The mean nearest-neighbour distance and density of crystals that contain aluminium

I ran MACE-MPA-0 calculations in MACE for 19 crystals that contain aluminium, and the table collects the resulting mean nearest-neighbour distance and density. No calculation lies behind the mean atomic mass. The formula fixes it.

\begin{tabular}{lrrrr}
\hline
crystal & structure & mean atomic mass (u) & mean nearest-neighbour distance (Å) & density (g/cm³) \\
\hline
Li2AlGaO4 & P-3m1 & 21.82 & 1.83 & 3.39 \\
AlI3O9 & P6\_3 & 42.44 & 1.84 & 4.71 \\
Al4BiAs3O12 & R3m & 36.68 & 1.85 & 5.10 \\
BaZrAl2O6 & P2\_1/m & 37.85 & 1.89 & 4.27 \\
GaAlN2 & Ima2 & 31.18 & 1.92 & 4.64 \\
Sc2AlGaO6 & R3 & 28.26 & 1.95 & 4.47 \\
Al2GaInN4 & P-42m & 36.82 & 1.96 & 5.06 \\
LaScAl2O6 & P4/nbm & 33.38 & 1.97 & 5.30 \\
YScAl2N4 & Cm & 30.48 & 2.06 & 4.45 \\
LuZr2AlO7 & Imma & 45.13 & 2.08 & 6.03 \\
Y2ScAlN4 & Cm & 38.22 & 2.15 & 4.97 \\
Al3Ga2BAs6 & P3m1 & 56.73 & 2.38 & 4.26 \\
MnAlCoSi & F-43m & 42.23 & 2.44 & 6.27 \\
AlGa3GeSb2Te & Cm & 84.99 & 2.55 & 4.93 \\
Al3InSb2As2 & Cmm2 & 73.64 & 2.58 & 4.39 \\
Al2CuPt & P2/m & 78.15 & 2.61 & 9.09 \\
Al2GaSb3 & I-4m2 & 81.49 & 2.68 & 4.53 \\
Al4Ag3 & C2/m & 61.65 & 2.71 & 6.11 \\
AlGe2Sn & Pmm2 & 72.74 & 2.75 & 5.67 \\
\hline
\end{tabular}

I see a general tendency for the mean atomic mass to be higher when the mean nearest-neighbour distance is larger. It is a tendency, not a law. The rule does not hold for YScAl2N4 compared with AlI3O9. Its mean nearest-neighbour distance is larger (2.06 Å versus 1.84 Å), but its mean atomic mass is lower (30.48 u versus 42.44 u). The mean nearest-neighbour distances range from 1.83 Å for Li2AlGaO4 up to 2.75 Å for AlGe2Sn.